Crystals that contain sulfur: band gap and effective electron mass

This table lists the band gap and effective electron mass of 12 crystals that contain sulfur. The values were calculated with PBE in SIESTA. The atomic positions and cells were relaxed with PBEsol beforehand.

\begin{tabular}{lrrr}
\hline
crystal & structure & band gap (eV) & electron mass (mₑ) \\
\hline
Zn3Pb2SeS4 & R3m & 0.453 & 0.9 \\
Cs2PbS3 & Cmcm & 0.535 & 0.8 \\
CrAuS2 & R-3m & 0.609 & 0.5 \\
FeAsS & P2\_1/c & 0.796 & 2.6 \\
ScCdSbS4 & I-4 & 0.947 & 0.6 \\
ZrHf3S8 & I-42m & 0.961 & 0.2 \\
SnS2 & Fd-3m & 1.136 & 0.4 \\
Si2P2S & Cmc2\_1 & 1.332 & 0.3 \\
Zn5TeSe3S & Imm2 & 1.344 & 0.1 \\
Mg2Zn2CdS5 & R3m & 2.008 & 0.2 \\
RbLuS2 & R-3m & 2.124 & 0.5 \\
LiGaS2 & P2\_1 & 2.533 & 0.4 \\
\hline
\end{tabular}

- The effective electron mass and the band gap seem to move in opposite directions. There may be exceptions to this.
- One exception can be seen when RbLuS2 is compared with ZrHf3S8. RbLuS2 has the larger effective electron mass, 0.5 mₑ against 0.2 mₑ. But its band gap is larger, 2.124 eV against 0.961 eV.
- The band gap ranges from 0.453 eV for Zn3Pb2SeS4 to 2.533 eV for LiGaS2.